Below are ionisation energy, electron affinity and band gap of 8 films with (001) faces that contain sulfur. All values come from LAK calculations run in VASP 6.6.1. The crystal structures had been relaxed with PBEsol before these calculations.

```
crystal          crystal structure                     film  ionisation energy (eV)  electron affinity (eV)  band gap (eV)
Sr3Pb2S5(001)                    –  15 Å, Pb at the surface                   4.768                   3.014           1.75
CdS(001)                 rock salt                    5.4 Å                   5.628                   4.012           1.62
BaSeS3(001)                 P2_1/m                   13.6 Å                   5.258                   3.653           1.61
SnS2(001)                    Fd-3m                   10.4 Å                   6.267                   4.869           1.40
PbS(001)                 rock salt                    8.8 Å                   4.551                   3.161           1.39
Sr3Cd2S5(001)                    –  15 Å, Cd at the surface                   6.327                   5.200           1.13
Ge3Sn3S4O8(001)                  –    8 Å, S at the surface                   6.647                   5.629           1.02
Sr3Zn2S5(001)                    –  15 Å, Zn at the surface                   6.847                   6.036           0.81
```

In most cases a larger electron affinity comes with a smaller band gap. The comparison between CdS(001) and PbS(001) breaks the pattern. The electron affinity is 4.012 eV for CdS(001) and 3.161 eV for PbS(001), but the band gap of CdS(001), 1.62 eV, is larger than the 1.39 eV found for PbS(001). Of all entries, Sr3Pb2S5(001) has the largest band gap at 1.75 eV, while Sr3Zn2S5(001) has the smallest at 0.81 eV.